## Crystals that contain palladium and their calculated mean nearest-neighbour distance and density

The mean nearest-neighbour distance and density given below for 20 crystals that contain palladium come from calculations with PET-OMat-S in UPET. The column of mean atomic masses is derived from the formulas, not from the calculations.

```
crystal,structure,mean atomic mass (u),mean nearest-neighbour distance (Å),density (g/cm³)
Fe4Co3Pd,P4/mmm,63.3,2.467,8.6
NbPdSi2,Pmma,63.9,2.544,6.9
MnCoNi5Pd,P4/mmm,64.2,2.488,9.1
Mg3Pd3As4,P-43m,69.2,2.569,5.3
TiZn2Pd,P4/mmm,71.3,2.670,7.8
Fe2Ni2Pd5Si,P4/mmm,78.9,2.607,9.6
Mn2AgPdAs2,P-4m2,79.0,2.597,7.8
LiPd3,Cu3Au type,81.5,2.741,9.3
FeCoPd2,Pmm2,81.9,2.623,10.0
NaPd3,I4/mmm,85.6,2.830,8.8
SrZrGa4Pd4,P4mm,88.3,2.624,7.7
In2Cu3PdSn2,Pm,95.5,2.694,8.3
ScPd5,F-43m,96.2,2.756,9.5
FeAgPd6,P4/mmm,100.3,2.735,10.9
VPdPt,Pmmn,117.5,2.689,13.4
Na4AuPd3Pb4,C222,119.7,2.923,8.5
Lu2CdPd2,P4/mbm,135.0,2.866,10.6
LiPdPt3,P2_1/m,139.7,2.713,15.6
TaPd,P4/nmm,143.7,2.711,14.3
Pd2Pt3,R-3m,159.6,2.787,17.2
```

The highest density in the table belongs to Pd2Pt3, at 17.2 g/cm³, while Mg3Pd3As4 has the lowest, at 5.3 g/cm³. As a rule, though not in every case, the crystals with a higher mean atomic mass are also those with a higher density. SrZrGa4Pd4 and MnCoNi5Pd run against this tendency. Although the mean atomic mass of SrZrGa4Pd4 is higher, 88.3 u as against 64.2 u, its density (7.7 g/cm³) is lower than that of MnCoNi5Pd (9.1 g/cm³). That SrZrGa4Pd4 is less dense than MnCoNi5Pd while having heavier atoms follows from the larger volume per atom of SrZrGa4Pd4, 19.0 Å³ against 11.8 Å³, as density is mean atomic mass over volume per atom. Na4AuPd3Pb4 and FeCoPd2 also go against the tendency: Na4AuPd3Pb4 has the higher mean atomic mass (119.7 u against 81.9 u), yet its density is lower than that of FeCoPd2 (8.5 g/cm³ against 10.0 g/cm³). Na4AuPd3Pb4 has heavier atoms than FeCoPd2, yet it is less dense. The reason is the volume per atom, 23.5 Å³ for Na4AuPd3Pb4 against 13.6 Å³ for FeCoPd2, because density is the mean atomic mass divided by that volume.